Each row of the table is one of 14 crystals that contain zirconium. The columns hold effective electron mass and band gap, and these were computed in SIESTA 5.4.2 with LDA. As a rule, a band gap from LDA is smaller than the measured band gap.

```
crystal,electron mass (mₑ),band gap (eV)
BaSrZr2O6 (Pmm2),0.54,3.2
MgZrO3 (P4mm),0.41,2.1
Zr3Si4SnS2O14 (Pm),0.77,1.5
Zr3HfSe8 (P-43m),0.22,0.4
ZrSi3Ge2N8 (C2/m),0.35,1.0
SrCaZr2O6 (P4/mmm),0.47,3.2
Ba4ZrPb3O12 (Im-3m),0.22,0.8
Sr2ZrSnO6 (I4/m),0.50,4.0
ZrIN (Pmmn),0.36,1.0
Zr3HfO8 (Amm2),0.74,4.0
ZrCdO3 (R3c),0.42,2.7
LiScZr2O6 (C2/m),2.32,3.3
PbZrO3 (cubic perovskite),0.26,2.3
BaCaZr2O6 (I-42m),1.00,3.7
```

Sorting the rows by band gap reveals a pattern. Crystals whose band gap is larger tend to have an effective electron mass that is larger, though not in every case. Not every pair fits. Compare SrCaZr2O6 (band gap 3.2 eV, effective electron mass 0.47 mₑ) with Zr3Si4SnS2O14 (band gap 1.5 eV, effective electron mass 0.77 mₑ). The band gap is larger for SrCaZr2O6, and yet the effective electron mass is smaller.